## A look at maximum atomic spin moment, change in volume per atom and gap between filled and empty levels in point defects in crystals that contain bromine

The table below lists the maximum atomic spin moment, change in volume per atom and gap between filled and empty levels of 9 point defects in crystals that contain bromine, all calculated with rev-vdW-DF2 in VASP.

| crystal | crystal structure | defect | max. spin moment of an atom (μB) | change in volume (%) | gap between filled and empty levels (eV) |
|---|---|---|---|---|---|
| Bi2BrClO2 | P4mm | Pb-doped, cell of 24 atoms | 0.170 | 0.646 | 0.000 |
| BiBr3 | C2/m | Si-doped, cell of 32 atoms | 0.245 | -2.397 | 0.216 |
| H6C6Br3N | P2_1/m | S-doped, cell of 32 atoms | 0.333 | -1.440 | 0.407 |
| BiSBr | Pnma | Se-doped, cell of 24 atoms | 0.419 | -0.472 | 0.238 |
| BrF3 | Cmc2_1 | 25% Te | 0.460 | 1.566 | 0.481 |
| BeBr2 | Ibam | 5% Se | 0.475 | -0.788 | 0.839 |
| NbBr4 | C2/m | 4.17% Te | 0.642 | 1.280 | 0.000 |
| CrGaS2Br2 | Pmm2 | 25% Hg | 2.752 | 3.166 | 0.000 |
| TiBr3 | R-3 | 25% Mn | 4.270 | 1.925 | 0.000 |

There is a clear tendency here for a larger change in volume per atom to come with a larger maximum atomic spin moment. Pb-doped Bi2BrClO2 and S-doped H6C6Br3N go against this trend. Pb-doped Bi2BrClO2 has the larger change in volume per atom (0.646 % against -1.440 %), yet its maximum atomic spin moment is smaller, at 0.170 μB against 0.333 μB. TiBr3 with 25% Mn has the largest maximum atomic spin moment in the table, at 4.270 μB, and Pb-doped Bi2BrClO2 the smallest, at 0.170 μB.